Point defects in crystals that contain oxygen: maximum atomic spin moment and maximum gap near the Fermi level

For 19 point defects in crystals that contain oxygen, maximum atomic spin moment and maximum gap near the Fermi level were computed at the PBE0 level with VASP, as listed below. All geometries come from a prior relaxation with r2SCAN.

```
crystal,crystal structure,defect,max. spin moment of an atom (μB),max. gap near the Fermi level (eV)
BaAlBO3F2,P-62c,16.7% La,0.64,7.41
MgO,rock salt,"Ni-doped, cell of 54 atoms",1.70,6.34
SiO2,P4_12_12,"Cd-doped, cell of 24 atoms",0.63,4.88
CaSnO3,R-3,25% Ga,0.19,4.55
BPO4,I-4,"Ge-doped, cell of 30 atoms",0.33,4.27
K2MoO4,spinel,25% V,0.27,4.16
Li2TaNbO6,R3,"Ni-doped, cell of 40 atoms",1.64,4.15
LiSiBO4,I-4,"Sn-doped, cell of 35 atoms",0.29,3.92
SiGeN2O,Cc,25% Ga,0.22,3.76
Ca2SiO4,I4/mmm,"Sb-doped, cell of 35 atoms",0.40,3.43
TiGeO4,I4_1/a,"Nb-doped, cell of 24 atoms",0.46,3.30
YNbO4,P2/c,"Zr-doped, cell of 24 atoms",0.82,3.30
Ba6Ni5O15,R32,"Pt-doped, cell of 26 atoms",1.70,2.96
BaTiO3,Pm,"O vacancy (next to 1 Ti), cell of 29 atoms",0.27,2.68
Cu2O,Pn-3m,"Ni-doped, cell of 24 atoms",0.76,2.46
Ba3Zr2O7,I4/mmm,"P-doped, cell of 24 atoms",0.38,1.96
TaAgO3,R-3c,"Ta vacancy, cell of 39 atoms",0.43,1.85
GeO2,Pbcn,25% Ag,0.35,1.67
WO3,ReO3 type,"N-doped, cell of 32 atoms",0.60,0.94
```

Maximum atomic spin moment and maximum gap near the Fermi level look unrelated across these entries.